**Crystals of space group R3m that contain chlorine: band gap, minimum optical phonon frequency and volume per atom**

Here are band gap, minimum optical phonon frequency and volume per atom for 14 crystals of space group R3m that contain chlorine. None of these are measured. They were calculated with PBEsol in VASP 6.6.1.

| crystal | band gap (eV) | min. optical phonon at Γ (cm⁻¹) | volume per atom (Å³) |
|---|---|---|---|
| Cu3TeS3Cl | 0.75 | 55.16 | 19.38 |
| NaAgBrCl | 2.11 | 73.34 | 22.71 |
| Cd2AsCl | 0.00 | 28.69 | 28.79 |
| Mg2SbCl | 0.55 | 53.79 | 25.28 |
| SnPbSbCl | 0.00 | 58.24 | 29.68 |
| Mg2AsCl | 0.00 | 58.33 | 25.95 |
| RbClO3 | 5.13 | 74.28 | 17.27 |
| LiAgCl2 | 2.22 | 34.89 | 22.71 |
| Mg2PCl | 0.17 | 67.63 | 24.80 |
| MnInCl3 | 0.76 | 22.23 | 24.39 |
| NaAgCl2 | 1.94 | 23.74 | 27.12 |
| CsS3Cl | 1.74 | −105.57 | 39.00 |
| KSe3Cl | 0.70 | −27.03 | 30.61 |
| NaLiBrCl | 4.48 | 90.51 | 20.89 |

Minimum optical phonon frequency and volume per atom tend to move in opposite directions. Where the minimum optical phonon frequency is higher, the volume per atom is usually smaller. Compare SnPbSbCl with MnInCl3. SnPbSbCl has the higher minimum optical phonon frequency: 58.24 cm⁻¹ against 22.23 cm⁻¹. Its volume per atom is larger, though: 29.68 Å³ against 24.39 Å³. The minimum optical phonon frequency ranges from −105.57 cm⁻¹ for CsS3Cl to 90.51 cm⁻¹ for NaLiBrCl. In the series Mg2PCl 67.63 cm⁻¹, Mg2AsCl 58.33 cm⁻¹, Mg2SbCl 53.79 cm⁻¹, one element moves down its group. The minimum optical phonon frequency falls steadily. Look for negative values in the phonon table. Each one is an imaginary frequency. Where one appears, the structure is not stable in this form.